A comparison of Debye temperature, Poisson's ratio and volume per atom in crystals that contain bromine

The 20 crystals that contain bromine considered here were each calculated with PBEsol, using VASP, and their Debye temperature, Poisson's ratio and volume per atom are collected in the table.

| crystal | elastic Debye temperature (K) | Poisson's ratio | volume per atom (Å³) |
|---|---|---|---|
| Sr3CaBr2N2 (Pm) | 308.40 | 0.2503 | 22.9 |
| LiBr (rock salt) | 279.36 | 0.2295 | 19.8 |
| KMgHBr2 (Pmmm) | 269.57 | 0.2529 | 22.8 |
| K2BrClO6 (R3m) | 263.09 | 0.2303 | 16.5 |
| Ba3SrBr2N2 (Pm) | 219.80 | 0.2981 | 27.1 |
| K2HBr (P4/mmm) | 214.30 | 0.2551 | 31.1 |
| Zn6P3I2Br (P31m) | 203.88 | 0.2955 | 24.6 |
| Cu4BrCl3 (P-43m) | 193.24 | 0.4128 | 19.3 |
| Cu2IBr (P-4m2) | 185.44 | 0.3691 | 24.0 |
| Cu4I3Br (P-43m) | 183.43 | 0.3614 | 25.2 |
| KSn2AsBr2 (P-6m2) | 180.14 | 0.3176 | 30.1 |
| Ag3SBr (R3) | 170.78 | 0.3924 | 21.1 |
| CsSrBr3 (cubic perovskite) | 147.43 | 0.3009 | 41.1 |
| CsLiBr2 (P4/mmm) | 144.05 | 0.3046 | 37.8 |
| Cs2Cd2I5Br (I4/mmm) | 141.18 | 0.3061 | 39.6 |
| InBr (CsCl type) | 137.16 | 0.3548 | 29.1 |
| CsPbBr3 (cubic perovskite) | 131.32 | 0.3208 | 40.5 |
| Cs3RbI2Br2 (I4mm) | 127.57 | 0.2635 | 41.0 |
| Cs3LiBr4 (Pm-3m) | 126.30 | 0.3046 | 42.7 |
| RbTlBr4 (P2_1/c) | 104.60 | 0.3439 | 36.4 |

On the whole, a higher Debye temperature is accompanied by a smaller volume per atom. Ba3SrBr2N2 and Ag3SBr go against this tendency. Ba3SrBr2N2 has the higher Debye temperature of the two (219.80 K against 170.78 K). Yet its volume per atom is larger: 27.1 Å³ against 21.1 Å³. Another departure is seen for CsSrBr3 relative to RbTlBr4, where a higher Debye temperature of 147.43 K, against 104.60 K, is accompanied by a volume per atom that is larger (41.1 Å³ as opposed to 36.4 Å³ for RbTlBr4). Of all entries, Cs3LiBr4 has the largest volume per atom and K2BrClO6 the smallest volume per atom, at 42.7 Å³ and 16.5 Å³ respectively.